# Crystals that contain selenium: mean nearest-neighbour distance and band gap

Calculated values of mean nearest-neighbour distance and band gap are given for 18 crystals that contain selenium. All calculations were carried out in VASP at the PBE level.

```
crystal,mean nearest-neighbour distance (Å),band gap (eV)
Cu2AuAsSe3S (Cm),2.3732,0.0
Ag2SeS (R-3m),2.6764,0.0
InAuSeS (I2_12_12_1),2.5292,0.0
Zn3GeTeSe2S (Pm),2.4854,0.7
Zr2Pb2Se5S (Amm2),2.6761,0.2
Zn2Cd4Se3S3 (P3m1),2.5235,0.6
BeCd3SeS3 (P3m1),2.4357,1.0
Bi2Sb2Te3Se3 (Pm),2.9225,0.4
Ru2SnSeS2 (Pc),2.3845,0.0
Ga2FeSe4 (I-42m),2.4445,0.0
AlTlSeS (P4/mmm),2.7974,0.0
LaCuSeO (P4/nmm),2.4552,1.5
Ag3Bi2AsSe6 (P-3m1),2.8655,0.0
MgHg2Te2Se (Imm2),2.7581,0.0
AgSe3N (R3c),2.0499,0.0
Cd3HgSe3S (Pm),2.6340,0.1
LaSe (rock salt),3.0518,0.0
Ba2SeO (P3m1),2.7412,1.9
```

Among the listed crystals, the mean nearest-neighbour distance of LaSe is largest and that of AgSe3N is smallest, with 3.0518 Å and 2.0499 Å respectively. Within this set of crystals, the mean nearest-neighbour distance cannot be inferred from the band gap, since no clear connection between the two is present.